Calculated substitution energy, distance to the site's neighbours and change in volume per atom of silver-doped crystals

This table records the substitution energy, distance to the site's neighbours and change in volume per atom calculated for 9 silver-doped crystals. VASP was used with PBEsol throughout.

```
crystal	crystal structure	defect	substitution energy (eV)	mean distance to neighbours (Å)	change in volume (%)
Al2CdSO3	R-3m	Ag-doped, cell of 28 atoms	2.0	2.218	-0.60
MgGePb2N4	I-4	Ag-doped, cell of 32 atoms	3.5	2.237	0.84
LiSiNO	Pca2_1	Ag-doped, cell of 32 atoms	3.8	2.240	3.22
MgCdSn2P4	I-4	Ag-doped, cell of 32 atoms	1.1	2.464	-0.81
MgCdS2	P3m1	Ag-doped, cell of 36 atoms	2.1	2.477	-0.60
Li2CdAu	Heusler	Ag-doped, cell of 32 atoms	0.2	2.652	-0.81
AlCu	R-3m	Ag-doped, cell of 32 atoms	0.2	2.729	1.31
Pd	fcc	Ag-doped, cell of 27 atoms	0.0	2.749	0.47
MgAuPd6	P4/mmm	Ag-doped, cell of 32 atoms	0.0	2.794	0.46
```

Where the substitution energy was higher, the distance to the site's neighbours was usually smaller. The tendency did not hold for Ag-doped LiSiNO and Ag-doped Al2CdSO3. Ag-doped LiSiNO had a substitution energy of 3.8 eV and a distance to the site's neighbours of 2.240 Å, while Ag-doped Al2CdSO3 had 2.0 eV and 2.218 Å, so the higher substitution energy came with the larger distance to the site's neighbours.

The defects carried no charge. Their energies referred to exchange of atoms with the pure elements.